**Computed mean nearest-neighbour distance, shear modulus, formation energy and elastic constant C13 of crystals of space group I-4 that contain tellurium**

We calculated the mean nearest-neighbour distance, shear modulus, formation energy and elastic constant C13 of 7 crystals of space group I-4 that contain tellurium. The method was PET-MAD-S 1.6, and the program was UPET 0.3.1. The results are in the table.

| crystal | mean nearest-neighbour distance (Å) | shear modulus (GPa) | formation energy (eV/atom) | C13 (GPa) |
|---|---|---|---|---|
| MgCu2GeTe4 | 2.61 | 18.93 | -0.343 | 41.1 |
| MgCu2SnTe4 | 2.64 | 16.84 | -0.396 | 39.1 |
| Cu2HgSnTe4 | 2.64 | 17.10 | -0.192 | 40.5 |
| MgCu2PbTe4 | 2.65 | 12.47 | -0.370 | 37.2 |
| AlGaAg2Te4 | 2.68 | 16.80 | -0.401 | 38.3 |
| Tl2CuAgTe4 | 2.68 | 13.73 | -0.189 | 38.6 |
| Cd4HgTe5 | 2.84 | 9.35 | -0.506 | 34.2 |

The shear modulus was highest for MgCu2GeTe4 (18.93 GPa) and lowest for Cd4HgTe5 (9.35 GPa). A higher elastic constant C13 generally went with a higher shear modulus. This was a tendency, not a strict rule. Tl2CuAgTe4 went against this. Its elastic constant C13 was higher than that of AlGaAg2Te4 (38.6 GPa against 38.3 GPa). Yet its shear modulus was lower: 13.73 GPa against 16.80 GPa. We followed one group downward: MgCu2GeTe4 18.93 GPa, MgCu2SnTe4 16.84 GPa, MgCu2PbTe4 12.47 GPa. The shear modulus dropped at each step.